We calculated the density and mean nearest-neighbour distance of 15 crystals of space group P4/nmm with AM05, using SIESTA 5.4.2, and list them in the table. The mean atomic mass listed here follows from the formula and is not an outcome of the calculations.

```
crystal  mean atomic mass (u)  density (g/cm³)  mean nearest-neighbour distance (Å)
BaClF                      64             4.53                               2.8398
KMgP                       31             2.09                               2.8965
MgSnO2                     44             5.20                               2.1522
KMgBi                      91             4.48                               3.2255
AlCu2                      51             6.46                               2.4667
LaCuSeO                    74             7.01                               2.4329
PbClF                      87             7.11                               2.7286
SrGeN2                     47             5.52                               2.0542
ZrSiS                      50             5.04                               2.5897
Na2BrCl                    40             2.65                               2.8563
ZrCuSi2                    53             5.81                               2.5292
KMgSb                      62             3.22                               3.1573
KMgAs                      46             2.85                               2.9741
WO3                        58             6.92                               1.8288
KLaTiO4                    41             4.86                               2.1172
```

On the whole, the density is lower where the mean nearest-neighbour distance is larger, although the rule is not strict. One exception is PbClF, which has a larger mean nearest-neighbour distance than KLaTiO4 (2.7286 Å against 2.1172 Å) but a higher density (7.11 g/cm³ against 4.86 g/cm³). Of the crystals in the table, KMgBi has the largest mean nearest-neighbour distance, at 3.2255 Å, while WO3 has the smallest, at 1.8288 Å. Along the series KMgP 2.8965 Å, KMgAs 2.9741 Å, KMgSb 3.1573 Å, KMgBi 3.2255 Å, in which a single element moves down its group, the mean nearest-neighbour distance rises at each step.